### Computed volume per atom, Poisson's ratio and transverse speed of sound of crystals of space group C2/m

This table gives the volume per atom, Poisson's ratio and transverse speed of sound of 12 crystals of space group C2/m. Every value was computed with MACE-MPA-0 using MACE.

\begin{tabular}{lrrr}
\hline
crystal & volume per atom (Å³) & Poisson's ratio & transverse speed of sound (km/s) \\
\hline
VMnAlB2 & 9.6 & 0.2403 & 5.1 \\
Sc3GaN4 & 11.0 & 0.2468 & 5.0 \\
Sc3AlIn2N6 & 11.5 & 0.2434 & 4.5 \\
Hf5NbC6 & 12.4 & 0.2190 & 4.1 \\
CoTc & 12.5 & 0.3234 & 3.2 \\
Ti2Ta4N3 & 13.1 & 0.3238 & 3.0 \\
NiPtRu2 & 13.7 & 0.2962 & 3.0 \\
ZnNi2Pt3 & 13.7 & 0.3371 & 2.2 \\
Al6Pt5Ru & 14.4 & 0.3555 & 2.2 \\
W6Mo & 16.0 & 0.3200 & 2.9 \\
NaScMn4As4 & 16.5 & 0.3247 & 2.1 \\
Li2ScAsS4 & 18.1 & 0.2471 & 3.4 \\
\hline
\end{tabular}

Values of volume per atom range from 9.6 Å³ for VMnAlB2 up to 18.1 Å³ for Li2ScAsS4. Sorting by transverse speed of sound shows a tendency: the higher the transverse speed of sound, the smaller the volume per atom, with some departures. Consider Li2ScAsS4 and ZnNi2Pt3. Although the transverse speed of sound of Li2ScAsS4 is higher (3.4 km/s against 2.2 km/s), its volume per atom is larger: 18.1 Å³ against 13.7 Å³. The 3 crystals that contain aluminium have a mean volume per atom of 11.8 Å³, the others one of 14.1 Å³.

Calculations like these say nothing about whether all the crystals can be made. Some of them exist only on paper.